# Degree of spin polarisation near the Fermi level, Young's modulus and Poisson's ratio of elemental crystals

Calculated values of degree of spin polarisation near the Fermi level, Young's modulus and Poisson's ratio for 6 elemental crystals follow. All runs used r2SCAN in VASP.

```json
[
  {"crystal": "Co (hcp)", "degree of spin polarisation (%)": 70.0, "Young's modulus (GPa)": 212.69, "Poisson's ratio": 0.338},
  {"crystal": "Ni (hcp)", "degree of spin polarisation (%)": 81.2, "Young's modulus (GPa)": 231.29, "Poisson's ratio": 0.317},
  {"crystal": "Co (Fd-3m)", "degree of spin polarisation (%)": 70.7, "Young's modulus (GPa)": 233.55, "Poisson's ratio": 0.305},
  {"crystal": "Mn (bcc)", "degree of spin polarisation (%)": 76.3, "Young's modulus (GPa)": 237.26, "Poisson's ratio": 0.371},
  {"crystal": "Co (bcc)", "degree of spin polarisation (%)": 71.8, "Young's modulus (GPa)": 267.89, "Poisson's ratio": 0.283},
  {"crystal": "Fe (fcc)", "degree of spin polarisation (%)": 68.3, "Young's modulus (GPa)": 463.96, "Poisson's ratio": 0.255}
]
```

The highest Young's modulus belongs to Fe, the lowest to Co (hcp). The Poisson's ratio tends to be lower where the Young's modulus is higher. One exception: Mn has a higher Young's modulus than Ni (237.26 GPa against 231.29 GPa), while its Poisson's ratio is higher (0.371 against 0.317). Co (Fd-3m) and Mn have nearly the same Young's modulus (233.55 GPa and 237.26 GPa) but clearly different Poisson's ratio: 0.305 against 0.371.